The table lists the calculated maximum zone-centre phonon frequency without LO shift, minimum optical phonon frequency and formation energy of 9 crystals of space group P4/mmm, obtained with MACE-MPA-0 in MACE.

| crystal | max. phonon at Γ, no LO shift (cm⁻¹) | min. optical phonon at Γ (cm⁻¹) | formation energy (eV/atom) |
|---|---|---|---|
| InPbS2 | 145 | 25.0 | −0.44 |
| AlCuPt6 | 207 | 70.7 | −0.39 |
| Cu2AgRu | 208 | −48.9 | 0.31 |
| Sc2PtIr | 282 | 80.8 | −1.13 |
| SrMgNb2O6 | 709 | −195.4 | −2.57 |
| BaSrZr2O6 | 751 | −58.4 | −3.37 |
| La2YScO6 | 754 | −238.7 | −3.29 |
| La2YSc3O9 | 810 | −195.5 | −3.40 |
| LuScAl2O6 | 844 | −239.4 | −3.16 |

Among these crystals, Sc2PtIr has the highest minimum optical phonon frequency, at 80.8 cm⁻¹, and LuScAl2O6 the lowest minimum optical phonon frequency, at −239.4 cm⁻¹. As a tendency, a lower minimum optical phonon frequency is found together with a higher maximum zone-centre phonon frequency without LO shift. Compared with InPbS2, Sc2PtIr has the higher maximum zone-centre phonon frequency without LO shift (282 cm⁻¹ against 145 cm⁻¹), yet its minimum optical phonon frequency is higher, at 80.8 cm⁻¹ against 25.0 cm⁻¹. The 5 crystals that contain oxygen have a mean minimum optical phonon frequency of −185.5 cm⁻¹, the others one of 31.9 cm⁻¹. Phonon frequencies below zero in this table are imaginary frequencies. They indicate that the structure is not stable in this form. The calculations leave open whether all of these crystals can be made, and some of them exist only on paper.